The table lists volume per atom, c-axis Drude plasma energy, formation energy and density for 13 crystals that contain carbon. We compute every value with r2SCAN, running the unnamed code.

```
crystal	volume per atom (Å³)	c-axis Drude plasma energy (eV)	formation energy (eV/atom)	density (g/cm³)
WC (WC type)	10.41	3.1	-0.234	15.6
NbWC2 (P-6m2)	10.96	2.4	-0.239	11.4
TaVMoC2 (R3m)	11.44	6.2	-0.472	10.2
TaNbC2 (P4/mmm)	11.18	8.0	-0.715	11.1
Ta2NbC3 (P-3m1)	11.16	7.5	-0.729	12.2
Ta3C2 (R-3m)	12.72	6.6	-0.748	14.8
HfTiC (R3m)	14.74	3.1	-0.757	9.0
Nb2VCN2 (P-6m2)	10.33	1.6	-0.922	7.4
Ti2TaC3 (P-3m1)	10.49	5.6	-0.990	8.3
Hf2TiC3 (I4/mmm)	11.79	3.5	-1.058	10.4
Zr2HfC3 (I4/mmm)	12.88	3.2	-1.088	8.5
ZrNb2CN2 (I4/mmm)	11.44	3.9	-1.149	7.7
Zr3C2N (P-3m1)	12.76	4.1	-1.411	6.8
```

Knowing the density of a crystal here tells us little about its c-axis Drude plasma energy. TaNbC2 has the highest c-axis Drude plasma energy in the table, 8.0 eV, and Nb2VCN2 has the lowest, 1.6 eV. The density doesn't separate TaVMoC2 from Hf2TiC3 (10.2 g/cm³ against 10.4 g/cm³), but the c-axis Drude plasma energy does: 6.2 eV against 3.5 eV. The 5 crystals that contain tantalum have a mean c-axis Drude plasma energy of 6.8 eV, and the others have one of 3.1 eV.

Whether all of these crystals can be made is something these calculations do not show. A few exist only on paper.